For 11 crystals of four elements, the table gives the density and mean nearest-neighbour distance. These are calculated values, obtained with SevenNet-0 in SevenNet. The mean atomic mass in the table is taken from the formula, not from the calculations.

\begin{tabular}{lrrrr}
\hline
crystal & structure & density (g/cm³) & mean atomic mass (u) & mean nearest-neighbour distance (Å) \\
\hline
Mg3ZnS3O & Amm2 & 3.041 & 31 & 2.18 \\
Al2InBN4 & Pm & 4.567 & 29 & 1.77 \\
FeAg2SnS4 & Fmm2 & 4.654 & 65 & 2.38 \\
Ga4SbAsP2 & Amm2 & 4.790 & 67 & 2.43 \\
Mg2Zn3CdO6 & C2 & 4.798 & 38 & 2.01 \\
In5AsP2N2 & I-4m2 & 5.448 & 74 & 2.38 \\
AlIn2BN4 & P3m1 & 5.474 & 40 & 1.87 \\
Ag2HgSnTe4 & Pmm2 & 6.167 & 131 & 2.80 \\
FeCo2SnC & P4/mmm & 8.775 & 61 & 2.08 \\
NaLiIr2O4 & P2/m & 9.063 & 60 & 2.16 \\
Co2Ni2PdPt & P3m1 & 11.727 & 89 & 2.51 \\
\hline
\end{tabular}

The largest mean nearest-neighbour distance in the table belongs to Ag2HgSnTe4, at 2.80 Å. At the other end, Al2InBN4 has the smallest mean nearest-neighbour distance, at 1.77 Å. By and large, the mean atomic mass and the mean nearest-neighbour distance rise together here: where the mean atomic mass is higher, the mean nearest-neighbour distance is usually larger too. AlIn2BN4 runs against this trend. Its mean atomic mass is higher than that of Mg3ZnS3O (40 u against 31 u), yet its mean nearest-neighbour distance is smaller (1.87 Å against 2.18 Å).